Calculated surface energy and mean nearest-neighbour distance of films that contain indium

The table that follows reports the surface energy and mean nearest-neighbour distance of 7 films that contain indium, each calculated with PET-MAD-S 1.6 in UPET 0.3.1.

| crystal | crystal structure | film | surface energy (J/m²) | mean nearest-neighbour distance (Å) |
|---|---|---|---|---|
| InAgSe2(110) | I-42d | 10.7 Å | 0.33 | 2.58 |
| In2PN(11-20) | P3m1 | 5.7 Å | 0.69 | 2.21 |
| InPt3(111) | Cu3Au type | 4.6 Å | 1.48 | 2.77 |
| LuInCu2(110) | Heusler | 9.3 Å | 1.41 | 2.77 |
| In3Sb2As(010) | Imm2 | 13.5 Å | 0.45 | 2.70 |
| Sc2InN3(11-20) | P3m1 | 6.9 Å | 1.63 | 2.05 |
| In3As2P(11-20) | P3m1 | 8.6 Å | 0.60 | 2.57 |

The highest surface energy in the table belongs to Sc2InN3(11-20) (1.63 J/m²), and the lowest belongs to InAgSe2(110) (0.33 J/m²). The data give no clear sign that the surface energy depends on the mean nearest-neighbour distance in this set.